Calculated with PBEsol in the unnamed code: density of states near the Fermi level, mean nearest-neighbour distance, band gap and surface energy for 9 films with (010) faces that contain antimony.

| crystal | crystal structure | film | DOS within 0.2 eV of the Fermi level (states/eV per atom) | mean nearest-neighbour distance (Å) | band gap (eV) | surface energy (J/m²) |
|---|---|---|---|---|---|---|
| AuSn2Sb2(010) | Aea2 | 6.6 Å | 0.57 | 2.74 | 0.0 | 0.38 |
| GaInSb2(010) | Cm | 14.1 Å | 0.42 | 2.86 | 0.0 | 0.43 |
| In2AuSb3(010) | Imm2 | 20.9 Å | 0.52 | 2.72 | 0.0 | 0.45 |
| InAu3BiSb(010) | P2_1/m | 8.2 Å | 0.34 | 2.78 | 0.0 | 0.49 |
| NiSb2(010) | Pnnm | 6.3 Å | 0.89 | 2.48 | 0.0 | 1.07 |
| V2SbTeS(010) | P2_1/m | 11.6 Å | 0.77 | 2.41 | 0.0 | 1.08 |
| Y2Mn2AlSb(010) | Amm2 | 5.9 Å | 0.98 | 2.69 | 0.0 | 1.41 |
| Co2SbAs(010) | Cm | 5.5 Å | 1.11 | 2.31 | 0.0 | 1.54 |
| Y2AlRe2Sb(010) | Amm2 | 8.4 Å | 0.60 | 2.67 | 0.0 | 1.76 |

Mean nearest-neighbour distance tends to be smaller where surface energy is higher. Compare Y2Mn2AlSb(010) and NiSb2(010). Y2Mn2AlSb(010) has a higher surface energy (1.41 J/m² vs 1.07 J/m²), but its mean nearest-neighbour distance is larger: 2.69 Å vs 2.48 Å. The highest surface energy belongs to Y2AlRe2Sb(010) (1.76 J/m²), the lowest surface energy to AuSn2Sb2(010) (0.38 J/m²). For the 3 crystals that contain gold, mean surface energy is 0.44 J/m². For all others it is 1.22 J/m².